Given below are band gaps of 17 crystals of space group Amm2 that contain oxygen, as calculated with LDA using SIESTA. Prior to these calculations, all structures had been relaxed with PBEsol. Mean atomic masses are taken from the formulas, not from the calculations. Measured band gaps are usually larger than those calculated with LDA.

| crystal | mean atomic mass (u) | band gap (eV) |
|---|---|---|
| TaPb2BiO6 | 90.0 | 1.5 |
| NbPb2SbO6 | 72.5 | 0.5 |
| InSb3Se2O4 | 70.2 | 0.0 |
| Ba2HfTiO6 | 59.7 | 2.7 |
| Ba4HfTi2SnO12 | 56.7 | 2.3 |
| BaSrZn2S2O2 | 56.5 | 2.2 |
| RuWO5 | 52.1 | 0.0 |
| KNaTa2O6 | 52.0 | 2.0 |
| BaSrZr2O6 | 50.3 | 3.1 |
| Sr2HfTiO6 | 49.8 | 2.6 |
| Zr3HfO8 | 48.3 | 4.0 |
| Sr2ZrSnO6 | 48.1 | 2.4 |
| Sc3InSe2O4 | 47.2 | 0.0 |
| K2TaNbO6 | 44.8 | 1.8 |
| NbMoO5 | 38.4 | 0.0 |
| SrTiO3 | 36.7 | 1.8 |
| Ca2ZrGeO6 | 34.0 | 2.7 |

The band gap and the mean atomic mass appear unrelated here. The 4 crystals that contain zirconium have a mean band gap of 3.0 eV, the others a mean of 1.3 eV.